Calculated volume per atom, density of states near the Fermi level and formation energy of crystals of space group Pmmm

The following values of the volume per atom, density of states near the Fermi level and formation energy refer to 7 crystals of space group Pmmm and were obtained from LDA calculations performed with SIESTA 5.4.2. Unlike the other columns, the mean atomic mass is obtained from the formula alone and not from the calculations.

```
crystal	volume per atom (Å³)	DOS within 0.2 eV of the Fermi level (states/eV per atom)	mean atomic mass (u)	formation energy (eV/atom)
Cu2SeI2	28.972	0.9	92	-0.122
CaLiAlP2	22.630	0.5	27	-0.291
Mg2Cd2TeS3	20.410	0.1	62	-0.934
Ta3Mo5	15.805	0.5	128	-0.131
ZrTi2PdSi4	14.630	0.6	51	-0.566
Ti3MoSi4	13.868	0.6	44	-0.523
ZrHfTi2N4	10.407	0.4	53	-2.352
```

At the upper end of the volume per atom values stands Cu2SeI2, with 28.972 Å³. At the lower end stands ZrHfTi2N4, with 10.407 Å³. In general, a higher formation energy goes together with a larger volume per atom in this set, although the relation is not strict. One departure from this pattern concerns Ti3MoSi4 and Mg2Cd2TeS3. The formation energy of Ti3MoSi4 is higher (-0.523 eV/atom against -0.934 eV/atom), while its volume per atom is smaller (13.868 Å³ against 20.410 Å³). For the subset of 3 crystals that contain titanium, the average volume per atom amounts to 12.968 Å³, whereas the other crystals give an average of 21.954 Å³.